# Computed volume per atom, net spin moment per atom, formation energy and band gap, crystals that contain oxygen

For 7 crystals that contain oxygen, the volume per atom, net spin moment per atom, formation energy and band gap below were calculated with LDA in VASP.

| crystal | volume per atom (Å³) | net moment per atom (μB) | formation energy (eV/atom) | band gap (eV) |
|---|---|---|---|---|
| AlRuBi2O6 (I4/m) | 11.1 | 0.09 | -1.8206 | 0.00 |
| Cr2MoO9 (P4/mmm) | 12.0 | 0.05 | -1.7826 | 0.00 |
| HfTiFe2O6 (R3) | 9.9 | 0.40 | -2.6256 | 0.00 |
| CaMnO3 (P6_3/mmc) | 10.5 | 0.59 | -2.5558 | 0.00 |
| TiAlO3 (R3c) | 9.2 | 0.20 | -3.2687 | 0.00 |
| La2MnAlO6 (P4/mmm) | 10.6 | 0.26 | -3.3573 | 0.00 |
| LaGdO3 (P3m1) | 14.5 | 1.40 | -3.8200 | 3.12 |

At -1.7826 eV/atom, the formation energy of Cr2MoO9 is the highest. At -3.8200 eV/atom, that of LaGdO3 is the lowest. As a tendency, the net spin moment per atom is smaller where the formation energy is higher. Compare CaMnO3 and TiAlO3: CaMnO3 has the higher formation energy (-2.5558 eV/atom, -3.2687 eV/atom), but the larger net spin moment per atom (0.59 μB, 0.20 μB).